# Computed density of states near the Fermi level and work function for films with (10-10) faces

For each of 7 films with (10-10) faces, the table shows the density of states near the Fermi level and work function. These are calculated values (WC, GPAW 26.7.0). Relaxation of the structures was done separately, with PBEsol.

| crystal | crystal structure | film | DOS within 0.2 eV of the Fermi level (states/eV per atom) | work function (eV) |
|---|---|---|---|---|
| CoNi(10-10) | R-3m | 5.6 Å | 1.379 | 4.811 |
| VP(10-10) | NiAs type | 8.0 Å | 0.906 | 4.815 |
| SrMg2(10-10) | P6_3/mmc | 5.6 Å | 0.819 | 2.699 |
| ZrN(10-10) | NiAs type | 11.0 Å | 0.390 | 3.397 |
| ZnGaAu(10-10) | – | 12 Å, Au at the surface | 0.365 | 4.665 |
| Zn3Ga3Au2Hg(10-10) | – | 12 Å, Hg at the surface | 0.353 | 4.463 |
| LiC6(10-10) | P6/mmm | 11.2 Å | 0.281 | 5.550 |

Knowing the density of states near the Fermi level of a crystal in this table says little about its work function. The range of work function runs from 2.699 eV for SrMg2(10-10) up to 5.550 eV for LiC6(10-10).